Here we look at 13 crystals with the antifluorite structure. For each one, the Poisson's ratio, elastic constant C11 and elastic constant C44 were computed with PET-OMat-S, using UPET, and the results are collected in the table.

```
crystal,Poisson's ratio,C11 (GPa),C44 (GPa)
Mg2Si,0.200,126.90,43.6
Mg2Ge,0.207,103.88,35.4
Ca2Sn,0.225,63.42,18.2
Ca2Ge,0.226,73.93,17.6
Mg2Pb,0.234,56.86,21.8
Mg2Sn,0.289,59.71,19.9
In2Ni,0.320,120.75,27.4
In2Cu,0.325,84.79,22.0
Al2Co,0.332,175.15,45.0
Ir2P,0.369,552.38,34.2
In2Pt,0.380,112.66,24.8
Pd2Si,0.396,194.70,40.2
Ga2Pt,0.401,114.21,22.5
```

There is a tendency here, though not a strict law. A higher elastic constant C11 generally goes with a higher elastic constant C44. Ca2Ge and Mg2Pb run against this tendency. Ca2Ge has the higher elastic constant C11 of the two (73.93 GPa and 56.86 GPa), while its elastic constant C44 is lower (17.6 GPa and 21.8 GPa). Start by finding the ends of the range. Ir2P has the highest elastic constant C11 in the table, 552.38 GPa, and Mg2Pb has the lowest elastic constant C11, 56.86 GPa.